## Computed values for crystals that contain hafnium: Debye temperature, density of states near the Fermi level and shear modulus

The following table gathers 8 crystals that contain hafnium. For each of them, the Debye temperature, density of states near the Fermi level and shear modulus were obtained by calculation with RPBE in SIESTA.

| crystal | structure | elastic Debye temperature (K) | DOS within 0.2 eV of the Fermi level (states/eV per atom) | shear modulus (GPa) |
|---|---|---|---|---|
| HfNbCl6 | Fm-3m | 294.67 | 0.77 | 25 |
| HfN | wurtzite | 281.31 | 0.71 | 45 |
| HfAs | rock salt | 282.71 | 0.48 | 55 |
| HfN | zinc blende | 378.93 | 0.32 | 84 |
| HfN | NiAs type | 446.66 | 0.38 | 125 |
| HfN | WC type | 457.40 | 0.81 | 132 |
| HfN | rock salt | 484.67 | 0.31 | 150 |
| HfNbC2 | P4/mmm | 622.86 | 0.31 | 192 |

The shear modulus tends to follow the Debye temperature. Crystals whose Debye temperature is higher mostly show a higher shear modulus, though not in every case. Compare HfNbCl6 with HfN (wurtzite). The Debye temperature is 294.67 K for HfNbCl6 and 281.31 K for HfN (wurtzite), so that of HfNbCl6 is higher. Even so, the shear modulus of HfNbCl6, 25 GPa, is lower than that of HfN (wurtzite), 45 GPa.